Computed Debye temperature and Poisson's ratio for crystals of space group Pm that contain germanium

Calculations with PET-OMat-S in UPET have now been completed for 15 crystals of space group Pm that contain germanium, and the table presents the resulting Debye temperature and Poisson's ratio.

<table>
<tr><th>crystal</th><th>elastic Debye temperature (K)</th><th>Poisson's ratio</th></tr>
<tr><td>Ir4SiGe3</td><td>311</td><td>0.323</td></tr>
<tr><td>Co3PdGe4</td><td>361</td><td>0.324</td></tr>
<tr><td>ZrNiPt2Ge4</td><td>200</td><td>0.408</td></tr>
<tr><td>Ni3Pt5Si6Ge2</td><td>323</td><td>0.337</td></tr>
<tr><td>CoNiPt2Ge4</td><td>308</td><td>0.318</td></tr>
<tr><td>Ge5SnN8</td><td>505</td><td>0.295</td></tr>
<tr><td>Ni3Pt3SiGe2</td><td>252</td><td>0.392</td></tr>
<tr><td>CoPt3Si2Ge2</td><td>310</td><td>0.333</td></tr>
<tr><td>Pd3Pt3SiGe2</td><td>234</td><td>0.389</td></tr>
<tr><td>CoPtSiGe</td><td>359</td><td>0.311</td></tr>
<tr><td>CoRuSiGe</td><td>451</td><td>0.296</td></tr>
<tr><td>PdPt3Si2Ge2</td><td>282</td><td>0.346</td></tr>
<tr><td>Ni3RuSi2Ge2</td><td>441</td><td>0.303</td></tr>
<tr><td>Co2Ni2Si3Ge</td><td>464</td><td>0.319</td></tr>
<tr><td>ZrTi3Si2Ge2</td><td>472</td><td>0.270</td></tr>
</table>

Crystals with a higher Poisson's ratio tend to have a lower Debye temperature, although the relation is not strict. The comparison of Co3PdGe4 with CoNiPt2Ge4 runs against this tendency. Although the Poisson's ratio of Co3PdGe4 is higher, at 0.324 compared with 0.318, its Debye temperature of 361 K is higher than the 308 K of CoNiPt2Ge4. Although the Poisson's ratio of CoNiPt2Ge4 (0.318) is close to that of Co2Ni2Si3Ge (0.319), their Debye temperatures differ markedly, at 308 K and 464 K.